Overview of mean nearest-neighbour distance and surface energy in films with (001) faces

For 12 films with (001) faces, the mean nearest-neighbour distance and surface energy were calculated with MACE-MPA-0 using MACE, and the results are given below.

| crystal | crystal structure | film | mean nearest-neighbour distance (Å) | surface energy (J/m²) |
|---|---|---|---|---|
| Al2SiO5(001) | Cmcm | 9.1 Å | 1.730 | 1.237 |
| BaO2(001) | I4/mmm | 6.9 Å | 1.855 | 0.366 |
| LiScO2(001) | P4_12_12 | 4.9 Å | 1.908 | 1.185 |
| SnO2(001) | Pbcn | 10.5 Å | 2.042 | 1.385 |
| ScInO3(001) | C2/m | 13.1 Å | 2.103 | 0.757 |
| Co2NiSi6(001) | Immm | 16.8 Å | 2.306 | 1.518 |
| AlCo(001) | P2_13 | 4.6 Å | 2.310 | 1.900 |
| NiSi(001) | P2_13 | 8.9 Å | 2.328 | 1.240 |
| FeGe(001) | P2_13 | 9.3 Å | 2.397 | 1.383 |
| AlNi(001) | P2_13 | 9.3 Å | 2.416 | 1.793 |
| TiPt(001) | Pmma | 14.5 Å | 2.703 | 1.692 |
| TaW2(001) | Fmmm | 6.8 Å | 2.787 | 3.332 |

In this table, mean nearest-neighbour distance and surface energy tend to rise together. ScInO3(001) has a larger mean nearest-neighbour distance than Al2SiO5(001) (2.103 Å against 1.730 Å), yet its surface energy is lower: 0.757 J/m² against 1.237 J/m². Another counterexample is found in NiSi(001) and SnO2(001). With 2.328 Å, NiSi(001) has a larger mean nearest-neighbour distance than SnO2(001) with 2.042 Å, while its surface energy (1.240 J/m²) is lower than that of SnO2(001) (1.385 J/m²). A mean surface energy of 0.986 J/m² holds for the 5 crystals that contain oxygen, and a mean of 1.837 J/m² for all others.